**Results for the lattice parameter b, density, Debye temperature and heat capacity at 300 K of crystals of space group Pnma that contain silicon**

We calculated the lattice parameter b, density, Debye temperature and heat capacity at 300 K of 12 crystals of space group Pnma that contain silicon with PET-OMAD-S, using UPET 0.3.1, and collected the results in the table below.

```
crystal  b (Å)  density (g/cm³)  elastic Debye temperature (K)  isobaric heat capacity at 300 K (J/(K·mol of atoms))
LaSi     3.988            5.594                          271.8                                                 23.95
HfPtSi   3.869           14.086                          340.4                                                 23.14
PdSi     3.426            7.688                          383.8                                                 23.05
ZrPtSi   3.888           10.844                          385.5                                                 22.98
HfWSi    3.477           13.311                          388.7                                                 22.66
TiPtSi   3.783           10.320                          401.2                                                 22.52
HfFeSi   3.946           10.270                          401.7                                                 22.40
HfNiSi   3.753           10.282                          424.9                                                 22.64
TiPdSi   3.748            6.980                          472.1                                                 22.48
ZrSi     3.772            5.730                          505.4                                                 22.29
TiCoSi   3.678            5.912                          567.9                                                 21.72
TiNiSi   3.625            5.820                          597.5                                                 21.78
```

The heat capacity at 300 K tended to fall as the Debye temperature rose. The comparison of HfNiSi with TiPtSi ran counter to this: a Debye temperature of 424.9 K against 401.2 K came with a heat capacity at 300 K of 22.64 J/(K·mol of atoms) against 22.52 J/(K·mol of atoms), so the heat capacity at 300 K of HfNiSi was higher. Grouping the crystals showed a mean Debye temperature of 509.7 K for the 4 that contain titanium, against 387.8 K for all others.